### Crystals of space group P4/nmm that contain gold: volume per atom and density

The table lists the volume per atom and density of 6 crystals of space group P4/nmm that contain gold. All values were calculated with PBEsol in SIESTA.

```
crystal  volume per atom (Å³)  density (g/cm³)
LaAuSb2                 25.32             9.50
GaAu                    17.23            12.85
MgAuP                   17.89             7.80
TiAu                    16.50            12.32
NaAuSe                  21.25             7.79
MgAu                    17.97            10.22
```

In most cases, a larger volume per atom goes with a lower density. An exception is LaAuSb2. Its volume per atom of 25.32 Å³ is larger than the 17.89 Å³ of MgAuP. Its density of 9.50 g/cm³ is higher than the 7.80 g/cm³ of MgAuP. LaAuSb2 has more volume per atom than MgAuP, yet a higher density. Its mean atomic mass of 145 u, against 84 u for MgAuP, accounts for this.